Below are the lattice parameter b, longitudinal speed of sound and bulk modulus of 6 crystals of space group Cmm2 that contain phosphorus. They were calculated with UPET, using PET-OMAD-S. Some of these crystals exist only on paper, and calculations of this kind did not establish whether all of them can be made.

```
crystal      b (Å)  longitudinal speed of sound (km/s)  bulk modulus (GPa)
Sc3Al3Ga2P8  7.879                                 5.7               74.86
Al2In2SbP3   8.281                                 5.0               64.69
Ga2In2SbP3   8.248                                 4.6               62.36
In2B2SbP3    7.473                                 4.5               78.99
Mg3Sb2As2P2  8.903                                 4.0               48.01
Ga2In2Sb3P   8.693                                 3.8               49.63
```

At 8.903 Å, Mg3Sb2As2P2 showed the largest lattice parameter b of the table. In2B2SbP3 showed the smallest lattice parameter b, at 7.473 Å. A larger lattice parameter b generally went together with a lower bulk modulus. One exception was Al2In2SbP3: its lattice parameter b was larger than that of Ga2In2SbP3 (8.281 Å against 8.248 Å), yet its bulk modulus was higher (64.69 GPa against 62.36 GPa).